### Mean nearest-neighbour distance and density across crystals that contain sulfur

For 14 crystals that contain sulfur, the table gives the mean nearest-neighbour distance and density as calculated with rev-vdW-DF2 in VASP 6.6.1. Unlike the other columns, the mean atomic mass comes directly from the formula rather than from the calculations.

| crystal | structure | mean atomic mass (u) | mean nearest-neighbour distance (Å) | density (g/cm³) |
|---|---|---|---|---|
| CaGeCS | Pmm2 | 39.19 | 2.196 | 3.3 |
| Ti2Sn2SeS7 | P3m1 | 53.05 | 2.523 | 4.1 |
| ZnPbS2 | P-6m2 | 84.17 | 2.477 | 5.0 |
| V2TeSeS2 | P3m1 | 62.10 | 2.433 | 5.2 |
| Nb3ReS8 | P-6m2 | 60.12 | 2.455 | 5.3 |
| Ge3SnSe3S | R3m | 75.70 | 2.709 | 5.4 |
| ZrWS4 | P-6m2 | 67.22 | 2.495 | 5.6 |
| ZrHf4S10 | C2/m | 75.05 | 2.543 | 5.7 |
| BiSbS3 | Cm | 85.38 | 2.580 | 5.7 |
| In4Se3S | P1 | 91.03 | 2.645 | 5.8 |
| Zr4Te6SeS | P3m1 | 103.46 | 2.827 | 6.0 |
| GeBi2S4 | R-3m | 88.40 | 2.611 | 6.3 |
| WMoS4 | Cc | 68.01 | 2.411 | 6.3 |
| CdPb5Se2S4 | Amm2 | 119.55 | 2.745 | 7.6 |

The highest density belongs to CdPb5Se2S4, with 7.6 g/cm³. At the other end, the density of CaGeCS is lowest, with 3.3 g/cm³. The mean atomic mass and the density follow a common tendency, with a higher mean atomic mass generally going with a higher density. ZnPbS2 departs from this trend: its mean atomic mass is higher than that of ZrWS4 (84.17 u against 67.22 u), yet its density is lower (5.0 g/cm³ against 5.6 g/cm³). ZnPbS2 is less dense than ZrWS4 despite its heavier atoms. The reason lies in the volume per atom, 27.97 Å³ for ZnPbS2 against 19.91 Å³ for ZrWS4, which more than offsets the extra mass because density equals mean atomic mass over volume per atom.